This report covers 9 crystals of space group P-31m. Their volume per atom and lattice parameter c were obtained from rev-vdW-DF2 calculations carried out with CP2K.

```
crystal   volume per atom (Å³)  c (Å)
AlPbTe3                  32.76  6.668
CaSb2O6                  14.05  5.017
BiI3                     44.02  7.020
AlGeTe3                  30.71  7.180
YI3                      42.31  6.981
SbI3                     42.28  6.979
Pt2SnS6                  20.91  5.555
ScI3                     38.14  6.852
GeSn2Se6                 25.94  6.101
```

The volume per atom and the lattice parameter c broadly move together here. Where the volume per atom is larger, the lattice parameter c is mostly larger too. An example that breaks the trend is SbI3, which has a larger volume per atom than AlGeTe3 (42.28 Å³ and 30.71 Å³) but a lattice parameter c that is smaller (6.979 Å and 7.180 Å). Averaged over the 4 crystals that contain iodine, the volume per atom is 41.69 Å³. For the remaining crystals the average is 24.87 Å³. In the volume per atom column the two ends are BiI3 and CaSb2O6: BiI3 has the largest volume per atom with 44.02 Å³, and CaSb2O6 the smallest volume per atom with 14.05 Å³.